Calculated density of states near the Fermi level and elastic constant C12 for crystals of four elements

We calculated density of states near the Fermi level and elastic constant C12 for 7 crystals of four elements with PBE, using the unnamed plane-wave code, and put the results in the table below.

| crystal | structure | DOS within 0.2 eV of the Fermi level (states/eV per atom) | C12 (GPa) |
|---|---|---|---|
| BaHfTi2O6 | P4/mmm | 0.48 | 134 |
| NbRuPb2O6 | P4/mmm | 0.28 | 124 |
| CaLaTa2O6 | Fm-3m | 0.35 | 99 |
| Ba2MoGeO6 | P4/mmm | 0.24 | 77 |
| LaAgBiSb | P4/nmm | 0.28 | 46 |
| Na4Mg2CS2 | P4/mmm | 0.40 | 27 |
| Mg6Zn2BN | P4/mmm | 0.42 | 22 |

Of all the crystals listed, BaHfTi2O6 comes out with the highest density of states near the Fermi level, 0.48 states/eV per atom, while Ba2MoGeO6 has the lowest, 0.24 states/eV per atom. If you try to line up density of states near the Fermi level against elastic constant C12 here, no pattern really shows up.